Table: volume per atom and density of crystals that contain chromium

For 14 crystals that contain chromium, the volume per atom and density were calculated with MACE-MPA-0 using MACE 0.3.16. The results are tabulated below.

\begin{tabular}{lrrr}
\hline
crystal & structure & volume per atom (Å³) & density (g/cm³) \\
\hline
Nb2Cr2CN & P4mm & 11.536 & 7.58 \\
ThCr2Ge2 & I4/mmm & 18.348 & 8.71 \\
Cr6CoCu & P-6m2 & 11.696 & 7.71 \\
CrWN2 & Pmm2 & 9.067 & 12.08 \\
Cr2Mo & cubic Laves & 13.137 & 8.42 \\
Cr2CdSe4 & spinel & 23.162 & 5.45 \\
NbCrO4 & I-4m2 & 12.559 & 4.60 \\
NaCr2S4 & P2/m & 20.089 & 3.01 \\
Zr4Cr3N7 & C2/m & 10.730 & 6.84 \\
Mn3Cr3Bi2 & P-6m2 & 16.651 & 9.21 \\
Nb3CrN4 & R-3m & 10.307 & 7.79 \\
CrB4 & Immm & 7.524 & 4.20 \\
NbCr2 & cubic Laves & 14.077 & 7.74 \\
CrW3O12 & Cm & 14.188 & 5.82 \\
\hline
\end{tabular}

At the top of the range for density stood CrWN2 with 12.08 g/cm³, and at the bottom stood NaCr2S4 with 3.01 g/cm³. No clear tendency linked the density to the volume per atom among these crystals. Relation used: density equals mean atomic mass (u) over volume per atom (Å³), times 1.6605 for g/cm³. Averaged over the 4 crystals that contain nitrogen, the density was 8.57 g/cm³, against 6.49 g/cm³ for the rest.